## Calculated density of states near the Fermi level and volume per atom for crystals of the CsCl type that contain molybdenum

This memo covers 6 crystals of the CsCl type that contain molybdenum. For each, density of states near the Fermi level and volume per atom were calculated with revTPSS, using VASP.

| crystal | DOS within 0.2 eV of the Fermi level (states/eV per atom) | volume per atom (Å³) |
|---|---|---|
| MnMo | 1.333 | 13.000 |
| CoMo | 1.038 | 13.200 |
| TaMo | 0.605 | 16.459 |
| NbMo | 0.585 | 16.468 |
| WMo | 0.529 | 15.665 |
| RuMo | 1.776 | 14.765 |

Crystals with a higher density of states near the Fermi level mostly have a smaller volume per atom. TaMo and WMo go against this. TaMo has the higher density of states near the Fermi level (0.605 states/eV per atom against 0.529 states/eV per atom), yet its volume per atom is larger: 16.459 Å³ against 15.665 Å³. The density of states near the Fermi level ranges from 0.529 states/eV per atom for WMo to 1.776 states/eV per atom for RuMo.